What follows is a table of net spin moments per atom for 6 crystals of two elements, computed with VASP at the optB86b-vdW level. Structural relaxation was done in a separate, earlier step with PBE, and the values here were computed on the resulting structures. The mean atomic mass in the table is not a result of the calculations but follows directly from the chemical formula.

| crystal | structure | mean atomic mass (u) | net moment per atom (μB) |
|---|---|---|---|
| Fe3O4 | Fd-3m | 33.08 | 0.6 |
| Cr2Se3 | R-3 | 68.18 | 1.2 |
| Mn2P | P-62m | 46.95 | 1.2 |
| V3O4 | Fd-3m | 30.97 | 0.3 |
| Mn3Sn | P6_3/mmc | 70.88 | 1.3 |
| FeB | Pnma | 33.33 | 0.6 |

Of all entries, Mn3Sn has the largest net spin moment per atom, at 1.3 μB, while V3O4 has the smallest net spin moment per atom, at 0.3 μB. Looking at the mean atomic mass and the net spin moment per atom side by side, the two tend to increase together: a higher mean atomic mass mostly comes with a larger net spin moment per atom.